# On the minimum direct gaps of crystals that contain caesium

Calculations with GLLB-SC in GPAW provide the minimum direct gaps of 7 crystals that contain caesium, which are set out in the table below. The geometries were not relaxed anew here, but taken from an earlier relaxation with r2SCAN. The mean atomic mass requires no calculation, since it is fixed by the chemical formula alone.

```
crystal                    minimum direct gap (eV)  mean atomic mass (u)
CsMgCl3 (P6_3/mmc)                            9.43                 52.71
Cs2LiYCl6 (Fm-3m)                             8.46                 57.44
Cs4Au6S5 (P31m)                               4.62                124.92
Cs2NaBiI6 (Fm-3m)                             4.26                125.92
Cs2PbCl6 (Fm-3m)                              3.08                 76.19
CsPbI3 (cubic perovskite)                     2.42                144.16
CsSnI3 (cubic perovskite)                     0.79                126.46
```

Within this set, CsMgCl3 has the largest minimum direct gap, at 9.43 eV, whereas CsSnI3 has the smallest minimum direct gap, at 0.79 eV. The minimum direct gap and the mean atomic mass tend to run in opposite directions here: a larger minimum direct gap usually goes together with a lower mean atomic mass. An exception can be seen in Cs4Au6S5 compared with Cs2PbCl6, since Cs4Au6S5 has a larger minimum direct gap (4.62 eV as opposed to 3.08 eV) but a higher mean atomic mass (124.92 u as opposed to 76.19 u).